**Calculated Poisson's ratio, transverse speed of sound and shear modulus of crystals that contain platinum**

The table lists the Poisson's ratio, transverse speed of sound and shear modulus of 16 crystals that contain platinum, calculated with MACE-MPA-0 in MACE.

| crystal | Poisson's ratio | transverse speed of sound (km/s) | shear modulus (GPa) |
|---|---|---|---|
| NiPtRu6 (P-6m2) | 0.2876 | 3.484 | 158 |
| Mn2Ni4PdPt (Pmmm) | 0.2936 | 2.868 | 86 |
| FeNi2Pt (Pm) | 0.3009 | 2.772 | 94 |
| CoNi2Pt (C2/m) | 0.3019 | 2.813 | 99 |
| PtIrRuW (Pmm2) | 0.3078 | 2.847 | 153 |
| Mn2FePd4Pt (Pmm2) | 0.3156 | 2.431 | 65 |
| Fe2Ni2PdPt3 (Pmm2) | 0.3172 | 2.543 | 90 |
| PtRu3Si2Ge2 (Amm2) | 0.3195 | 2.616 | 70 |
| NiPt3Si4 (Pm) | 0.3247 | 2.561 | 71 |
| PtIrSiGe (Pm) | 0.3302 | 2.366 | 73 |
| Zn3Pt (P-6m2) | 0.3308 | 1.797 | 35 |
| PdPt5Si5Ge (Pmm2) | 0.3369 | 2.310 | 65 |
| Cu5Pt (Cmmm) | 0.3386 | 2.183 | 53 |
| Al3PdPt3Ge (P1) | 0.3556 | 2.055 | 50 |
| Al2CuPt2 (P3m1) | 0.3669 | 2.013 | 43 |
| ThPt (Cmcm) | 0.4116 | 1.224 | 22 |

Among these crystals, the transverse speed of sound is highest for NiPtRu6 (3.484 km/s) and lowest for ThPt (1.224 km/s). Crystals with a higher Poisson's ratio tend to have a lower transverse speed of sound. Compared with FeNi2Pt, PtIrRuW has a higher Poisson's ratio (0.3078 against 0.3009) but a higher transverse speed of sound (2.847 km/s against 2.772 km/s), contrary to the trend. A mean transverse speed of sound of 2.982 km/s is found for the 3 crystals that contain ruthenium, compared with 2.303 km/s for all others.